The table lists the distance to the site's neighbours, change in volume per atom and density of states near the Fermi level of 11 point defects in crystals that contain niobium, calculated with PBEsol in VASP.

```
crystal    crystal structure                      defect  mean distance to neighbours (Å)  change in volume (%)  DOS within 0.4 eV of the Fermi level (states/eV per atom)
Nb3Au                  Pm-3n  Ni-doped, cell of 32 atoms                            2.817                 -0.94                                                       1.15
Nb3Pt                  Pm-3n                      25% Fe                            2.801                 -1.38                                                       0.93
TaNb2C3                 P2/m  Bi-doped, cell of 24 atoms                            2.349                  3.80                                                       0.33
Ta5Nb2C7                C2/m                     7.14% N                            2.274                 -0.17                                                       0.33
TaNb2WO8                Cmm2                      25% Sb                            2.265                  3.17                                                       0.36
TiTa2NbC4               P2/m                     12.5% B                            2.231                  1.03                                                       0.32
Ti3Nb2CN4               C2/m                    11.1% Hf                            2.185                  1.43                                                       0.39
TaNbN                   P3m1   W-doped, cell of 27 atoms                            2.145                 -0.47                                                       0.43
Ti3NbC2                 Imm2                    8.33% Ta                            2.136                  0.12                                                       0.63
NbMoB4                  Pmmm   O-doped, cell of 24 atoms                            1.988                  1.69                                                       0.37
NbCrO4                 I-4m2                       25% N                            1.929                 -0.63                                                       0.43
```

Of all entries, the largest change in volume per atom belongs to Bi-doped TaNb2C3 (3.80 %) and the smallest change in volume per atom to Nb3Pt with 25% Fe (-1.38 %). A higher density of states near the Fermi level tends to go with a smaller change in volume per atom, although not in every case. TaNb2WO8 with 25% Sb has a higher density of states near the Fermi level than TiTa2NbC4 with 12.5% B (0.36 states/eV per atom against 0.32 states/eV per atom), yet its change in volume per atom is larger, at 3.17 % against 1.03 %. Ti3Nb2CN4 with 11.1% Hf is a further exception when compared with Ta5Nb2C7 with 7.14% N. Its density of states near the Fermi level is higher, 0.39 states/eV per atom versus 0.33 states/eV per atom, but its change in volume per atom is larger, 1.43 % versus -0.17 %.